# Calculated maximum atomic spin moment and band gap of crystals of four elements

We consider here 6 crystals of four elements, whose maximum atomic spin moment and band gap were computed with SCAN in VASP and are listed in the table that follows. Before these calculations, the structures were relaxed using r2SCAN. Unlike the other columns, the mean atomic mass is fixed by the formula alone and was not calculated.

```
crystal,structure,max. spin moment of an atom (μB),mean atomic mass (u),band gap (eV)
LaCrTeO6,P-31c,2.800,46.06,2.629
TiAl3Co3W,R-3m,1.654,61.18,0.000
NaVAgF6,F-43m,1.010,32.87,0.000
ZrHf2VO8,Cmmm,0.984,52.26,0.533
Sr2TiVO6,P4/mmm,0.975,37.00,0.000
SrTi2B2O7,R32,0.917,26.41,0.408
```

If one separates the 3 crystals that contain titanium from the others, the mean band gap is 0.136 eV in the first group and 1.054 eV in the second. As far as these crystals are concerned, the band gap and the maximum atomic spin moment seem to vary independently. These results do not show that all of the crystals can be made. Some of them have so far been described only on paper.